Crystals of space group P6_3/mmc: density, volume per atom and density of states near the Fermi level

For 9 crystals of space group P6_3/mmc, the table gives the density, volume per atom and density of states near the Fermi level that the unnamed code yields at the r2SCAN+rVV10 level.

```
crystal  density (g/cm³)  volume per atom (Å³)  DOS within 0.2 eV of the Fermi level (states/eV per atom)
CoRe3               19.1                13.407                                                        0.9
Rh                  12.6                13.604                                                        1.4
Ru3Mo               11.9                13.867                                                        1.0
NbRu3               11.4                14.407                                                        1.3
Zr2InN               7.5                17.326                                                        0.4
V2InN                7.4                12.915                                                        0.7
Al3Pt                7.3                15.671                                                        0.4
NiSe2                6.3                18.997                                                        0.5
BiI                  6.0                46.175                                                        1.1
```

The volume per atom ranges from 12.915 Å³ for V2InN to 46.175 Å³ for BiI. A larger volume per atom tends to go with a lower density in this set.

An exception is Ru3Mo, whose volume per atom of 13.867 Å³ is larger than that of V2InN (12.915 Å³), while its density, 11.9 g/cm³, is higher than that of V2InN, 7.4 g/cm³. Density divides mean atomic mass by volume per atom. For Ru3Mo the mean atomic mass is 99.8 u, for V2InN it is 57.7 u, and this heavier mass makes Ru3Mo the denser of the two even though its volume per atom is larger. CoRe3 and Rh have nearly the same volume per atom (13.407 Å³ and 13.604 Å³) but clearly different values of the density (19.1 g/cm³ and 12.6 g/cm³).